## Calculated band gaps of crystals that contain bismuth

The table below lists the band gaps of 7 crystals that contain bismuth, calculated with HSE03 in the unnamed plane-wave code. All calculations use structures relaxed beforehand with PBE+D3(BJ). The mean atomic mass is not a result of the calculations but follows directly from the formula.

```
crystal   structure  band gap (eV)  mean atomic mass (u)
BiSbTe3         R3m           0.32                 142.7
LaBiTe2O     P4/nmm           0.83                 123.8
Bi4Se3O3         C2           0.77                 112.1
LaBiSe2O     P4/nmm           1.08                 104.4
Bi4S3O3          C2           1.14                  98.0
LaBiS2O      P4/nmm           1.18                  85.6
CaBiS2F      P4/nmm           1.08                  66.4
```

On the whole, the mean atomic mass runs against the band gap, with a larger band gap usually accompanied by a lower mean atomic mass. Compared with CaBiS2F, Bi4S3O3 has the larger band gap (1.14 eV against 1.08 eV), but its mean atomic mass, 98.0 u, is higher than the 66.4 u of CaBiS2F.